# The formation energy, lattice parameter a, net spin moment per atom and lattice parameter b of crystals of space group Ibam that contain phosphorus

Using VASP 6.6.1 at the PBE+U level, we have calculated the formation energy, lattice parameter a, net spin moment per atom and lattice parameter b of 10 crystals of space group Ibam that contain phosphorus, and the table below sets them side by side. These calculations do not show whether each crystal here can be made, and a few of them exist only on paper.

| crystal | formation energy (eV/atom) | a (Å) | net moment per atom (μB) | b (Å) |
|---|---|---|---|---|
| Gd2Cu3P4 | -0.687 | 9.865 | 0.0 | 11.09 |
| Eu2Pd3P5 | -0.698 | 9.858 | 1.4 | 11.66 |
| Eu2Cu3P4 | -0.653 | 9.385 | 1.5 | 11.81 |
| Eu2SnP2 | -0.643 | 7.764 | 2.8 | 11.82 |
| Eu2Cu2RuP4 | -0.733 | 9.410 | 0.0 | 11.86 |
| Eu2Cu3As2P2 | -0.579 | 9.867 | 1.5 | 12.02 |
| Eu2GeP2 | -0.675 | 6.422 | 2.9 | 12.57 |
| NaEu2AlP2 | -0.629 | 7.741 | 0.0 | 13.05 |
| Gd2V2Cr2P5 | -0.675 | 7.663 | 1.0 | 16.28 |
| KEu2GaP2 | -0.541 | 6.406 | 2.3 | 16.59 |

The table suggests that the lattice parameter b generally runs against the lattice parameter a: crystals whose lattice parameter a is larger mostly have a lattice parameter b that is smaller. Looking closely, Eu2Cu3As2P2 and Eu2Cu3P4 do not fit the pattern. The lattice parameter a is 9.867 Å for Eu2Cu3As2P2 and 9.385 Å for Eu2Cu3P4, while the lattice parameter b is 12.02 Å for Eu2Cu3As2P2 and 11.81 Å for Eu2Cu3P4, so the lattice parameter b of Eu2Cu3As2P2 is larger. The lattice parameter a is largest for Eu2Cu3As2P2, where it reaches 9.867 Å, and smallest for KEu2GaP2, where it comes to 6.406 Å.